Results for crystals of space group C2: band gap, shear modulus, density and effective hole mass

Calculations with PBE in the unnamed code yield the band gap, shear modulus, density and effective hole mass of 10 crystals of space group C2, which the table collects. Not all of the crystals considered here are known to be obtainable, since calculations of this kind cannot decide the question, and some exist only on paper.

\begin{tabular}{lrrrr}
\hline
crystal & band gap (eV) & shear modulus (GPa) & density (g/cm³) & hole mass (mₑ) \\
\hline
YSc4AlN6 & 0.31 & 135.22 & 4.52 & 0.388 \\
ScInGe2O7 & 2.76 & 49.68 & 4.79 & 1.527 \\
Y2Sc3AlN6 & 0.51 & 107.66 & 4.79 & 0.702 \\
Mg2Zn3CdO6 & 1.14 & 37.55 & 4.85 & 0.660 \\
YSc4GaN6 & 0.53 & 118.57 & 4.94 & 0.397 \\
YSc4InN6 & 0.76 & 124.84 & 5.26 & 0.455 \\
Zr2HfTiSi4O16 & 2.43 & 92.66 & 5.48 & 1.578 \\
Sc2TaNbO8 & 3.34 & 54.00 & 6.03 & 2.256 \\
YScTa2O8 & 3.84 & 61.29 & 7.25 & 2.092 \\
LuScTa2O8 & 3.85 & 63.67 & 8.37 & 2.095 \\
\hline
\end{tabular}

The largest band gap in the table belongs to LuScTa2O8, the smallest band gap to YSc4AlN6. The effective hole mass and the band gap mostly rise together: crystals with a larger effective hole mass usually show a larger band gap. Y2Sc3AlN6 and YSc4InN6 go against this tendency: Y2Sc3AlN6 has the larger effective hole mass of the two (0.702 mₑ against 0.455 mₑ), yet its band gap, 0.51 eV, is smaller than that of YSc4InN6, 0.76 eV. The series YSc4AlN6 0.31 eV, YSc4GaN6 0.53 eV, YSc4InN6 0.76 eV replaces one element by the next one down its group, and each replacement raises the band gap.